Crystals of space group I-42m compared by minimum direct gap and effective hole mass

Using VASP with r2SCAN, we obtained the minimum direct gap and effective hole mass of 13 crystals of space group I-42m, listed in the table below.

```
crystal,minimum direct gap (eV),hole mass (mₑ)
Ga2CdGeAs4,0.42,0.1
Ga2CdSiAs4,0.78,0.1
In2CdGeP4,1.13,0.2
Ga3InP4,1.79,0.2
Al4SbAsP2,1.40,0.3
AlCd2AgTe4,1.38,0.3
ZnAu2SiS4,0.77,0.3
Cu2HgSiS4,0.70,0.5
Li2AgPSe4,2.02,1.0
Ca2GaCuTe4,1.18,1.3
Na2SrSnS4,3.16,1.3
CaHf2PbO6,3.92,1.3
ScTi2AgO6,2.07,1.8
```

In most pairs of crystals, the one with the larger minimum direct gap also has the larger effective hole mass. Compare Ga3InP4 and Cu2HgSiS4: the minimum direct gap is 1.79 eV for Ga3InP4 and 0.70 eV for Cu2HgSiS4, while the effective hole mass is 0.2 mₑ and 0.5 mₑ. Against the tendency, the effective hole mass of Ga3InP4 is smaller. CaHf2PbO6 reaches the largest minimum direct gap in the table (3.92 eV), while Ga2CdGeAs4 has the smallest (0.42 eV). Among the 3 crystals that contain silicon, the minimum direct gap averages 0.75 eV. Outside this group the average is 1.85 eV.